# Results for crystals of space group Cm that contain sulfur: band gaps

The table below lists the band gaps of 11 crystals of space group Cm that contain sulfur, calculated with LDA in VASP 6.6.1. The crystal structures were relaxed beforehand with r2SCAN+D3(BJ). The mean atomic mass in the table is not a calculated result but follows directly from the chemical formula. Calculations of this kind do not show whether all of these crystals can be made, and some of them exist only on paper.

| crystal | band gap (eV) | mean atomic mass (u) |
|---|---|---|
| Zr2SeS3 | 0.61 | 60 |
| AlGa2Ag3Se3S3 | 0.00 | 69 |
| Sn2SeS3 | 0.60 | 69 |
| W2Mo2Se3S5 | 0.87 | 80 |
| Ti2W2Te3S5 | 0.00 | 84 |
| TiVW2Te3S5 | 0.00 | 84 |
| Sn3Se5S | 0.62 | 87 |
| Sb4Te3Se2S | 0.18 | 106 |
| W2Se3S | 0.93 | 106 |
| Pt2Se3S | 0.00 | 110 |
| TaWTe2S2 | 0.00 | 114 |

Although the band gap of Zr2SeS3 (0.61 eV) is close to that of Sn3Se5S (0.62 eV), their mean atomic mass differs markedly: 60 u against 87 u. The mean atomic mass does not appear to follow the band gap in any consistent way here. The 8 crystals that contain selenium have a mean band gap of 0.48 eV, compared with 0.00 eV for the rest.